### Data brief: elastic constant C13, density and elastic constant C11 of crystals of four elements

For each of 10 crystals of four elements, the table gives the elastic constant C13, density and elastic constant C11 as calculated with PET-OMat-S+D3(BJ) in UPET.

```
crystal      structure  C13 (GPa)  density (g/cm³)  C11 (GPa)
ZrHfNi2Sn2         R3m       89.2             9.34      237.8
Li2TiWO6            R3       79.6             5.64      228.0
Li2ZrWO6            R3       84.6             5.91      215.8
W2Mo2Te3Se5       P3m1       17.3             8.61      156.9
In4SeC2S           I-4       61.2             5.77      110.4
YAgTeSe            R3m       46.7             6.56      101.1
BeCd2Te2Se        P3m1       33.3             5.60       69.3
Cd4Te2SeS          R3m       31.7             5.53       66.2
CsRbCa2I6       P4/mmm        6.2             3.88       38.9
TiPbI3Cl3           P3        1.9             4.47       18.5
```

As a tendency, a higher elastic constant C11 goes with a higher density. Compare Li2TiWO6 with YAgTeSe: the elastic constant C11 is 228.0 GPa against 101.1 GPa, so higher for Li2TiWO6, while the density of Li2TiWO6 is lower, 5.64 g/cm³ against 6.56 g/cm³. ZrHfNi2Sn2 has the highest density (9.34 g/cm³), while CsRbCa2I6 has the lowest density (3.88 g/cm³).